Calculated values of band gaps for 8 crystals that contain gallium follow. Method: HSE06, program: VASP 6.6.1. Geometry relaxation was done separately, with LDA. The mean atomic mass is not a calculated result. It follows from the formula.

```
crystal	structure	band gap (eV)	mean atomic mass (u)
ScAlGa2O6	R3	5.905	30.74
Al2GaN3	P6_3mc	4.738	27.62
AlGa4Sb5	R3m	1.155	91.47
AlGa3O6	R3	5.510	33.21
Al2GaInP4	Pm	2.069	45.30
AlGa2InO6	R3	4.733	37.72
ScAl6Ga3In2P12	P1	2.341	42.39
Ga4AsP3	Amm2	1.985	55.84
```

The band gap ranges from 1.155 eV for AlGa4Sb5 to 5.905 eV for ScAlGa2O6. As a rule, the entries with higher mean atomic masses show smaller band gaps. Compare ScAlGa2O6 with Al2GaN3: mean atomic mass 30.74 u and 27.62 u, band gap 5.905 eV and 4.738 eV. Here the higher mean atomic mass comes with the larger band gap. The 3 crystals that contain oxygen have a mean band gap of 5.383 eV, the others one of 2.458 eV.